The table below covers 11 sheets that contain selenium. For each one it gives the ionisation energy, mean nearest-neighbour distance, layer spacing and band gap as I computed them with rVV10 in the unnamed plane-wave code.

```
crystal,form,ionisation energy (eV),mean nearest-neighbour distance (Å),layer spacing (Å),band gap (eV)
BiSe2,2 layers,5.013,2.636,4.9680,0.8
SbSe2,2 layers,4.996,2.565,5.0652,0.7
GeSe,3 layers,4.813,2.602,5.6336,1.0
Sb2Se3,2 layers,5.242,2.705,6.2089,0.7
Al2Se5,2 layers,5.451,2.450,6.2989,1.3
HfSe2,2 layers,5.661,2.706,6.3581,0.5
WSe2,5 layers,4.996,2.573,6.6168,1.0
GaSe,2 layers,5.583,2.495,8.0267,1.1
InSe,2 layers,5.767,2.698,8.4644,0.8
Sc2TeSe2,3 layers,5.756,2.725,9.6533,1.0
BiSbTeSe2,"turned 180°, Se over Se",5.627,2.954,10.8889,0.6
```

The ionisation energy ranges from 4.813 eV for GeSe up to 5.767 eV for InSe. In general, the layer spacing and the ionisation energy go up together here. Where the layer spacing is larger, the ionisation energy tends to be higher too. One case that doesn't fit is WSe2 compared with Sb2Se3. The layer spacing of WSe2 is 6.6168 Å and that of Sb2Se3 is 6.2089 Å, but the ionisation energy of WSe2 (4.996 eV) is lower than the 5.242 eV of Sb2Se3.